The table below lists 11 crystals of space group Imma together with their bulk modulus and Debye temperature, all of which were calculated with PET-OMAD-S in UPET.

<table>
<tr><th>crystal</th><th>bulk modulus (GPa)</th><th>elastic Debye temperature (K)</th></tr>
<tr><td>CsKPdCl4</td><td>11.97</td><td>157.69</td></tr>
<tr><td>K2Mg2SbP</td><td>24.25</td><td>263.23</td></tr>
<tr><td>ZrSnS4</td><td>41.35</td><td>298.20</td></tr>
<tr><td>TiSnS4</td><td>41.63</td><td>311.88</td></tr>
<tr><td>HfSnS4</td><td>43.26</td><td>274.12</td></tr>
<tr><td>Pb2SeS</td><td>50.40</td><td>190.51</td></tr>
<tr><td>Mg3ZnTeSe3</td><td>58.55</td><td>315.61</td></tr>
<tr><td>In2AsP</td><td>68.94</td><td>262.91</td></tr>
<tr><td>TiVMo</td><td>164.12</td><td>351.63</td></tr>
<tr><td>TiCoCuO4</td><td>187.66</td><td>490.85</td></tr>
<tr><td>AlCuW</td><td>198.61</td><td>417.69</td></tr>
</table>

On the whole, the Debye temperature and the bulk modulus rise together: where the Debye temperature is higher, the bulk modulus is mostly higher too, with some exceptions. TiSnS4 and In2AsP run against this tendency. TiSnS4 has the higher Debye temperature (311.88 K against 262.91 K), while its bulk modulus of 41.63 GPa is lower than the 68.94 GPa of In2AsP. Another case runs against the tendency too. The Debye temperature of ZrSnS4 is higher than that of Pb2SeS, 298.20 K as against 190.51 K, but ZrSnS4 shows a lower bulk modulus, 41.35 GPa as opposed to 50.40 GPa. Along TiSnS4 41.63 GPa, ZrSnS4 41.35 GPa, HfSnS4 43.26 GPa, where only one element changes down its group, the bulk modulus changes direction along the way rather than moving steadily. Averaged over the 3 crystals that contain titanium, the bulk modulus comes to 131.14 GPa. The remaining crystals give a mean of 62.17 GPa.